Below are effective hole mass, density and mean nearest-neighbour distance for 7 crystals of space group P-3m1. Every value is a calculated result. The calculations used r2SCAN+rVV10 and were run in the unnamed code.

| crystal | hole mass (mₑ) | density (g/cm³) | mean nearest-neighbour distance (Å) |
|---|---|---|---|
| Sc2Ge2Se5 | 0.46 | 4.982 | 2.71 |
| W2Te3Se | 0.64 | 9.429 | 2.66 |
| Ba2Ti3PbO9 | 0.82 | 6.843 | 2.14 |
| Ga2Ge2O5 | 1.16 | 5.838 | 2.11 |
| Ba2SrTi3O9 | 1.17 | 5.816 | 2.14 |
| Ba2CaTi3O9 | 1.17 | 5.458 | 2.13 |
| Sr3CaNb2O9 | 1.50 | 5.007 | 2.13 |

Of all crystals in the table, Sr3CaNb2O9 has the largest effective hole mass, with 1.50 mₑ. Sc2Ge2Se5 has the smallest, with 0.46 mₑ. As a rule, the mean nearest-neighbour distance is smaller in crystals whose effective hole mass is larger. Compare Ba2SrTi3O9 with Ga2Ge2O5. The effective hole mass is 1.17 mₑ for Ba2SrTi3O9 and 1.16 mₑ for Ga2Ge2O5, so it is larger for Ba2SrTi3O9. The mean nearest-neighbour distance is 2.14 Å for Ba2SrTi3O9 and 2.11 Å for Ga2Ge2O5, which is larger for Ba2SrTi3O9.

Calculations of this kind do not establish that a crystal can be made. Some of the crystals here exist only on paper.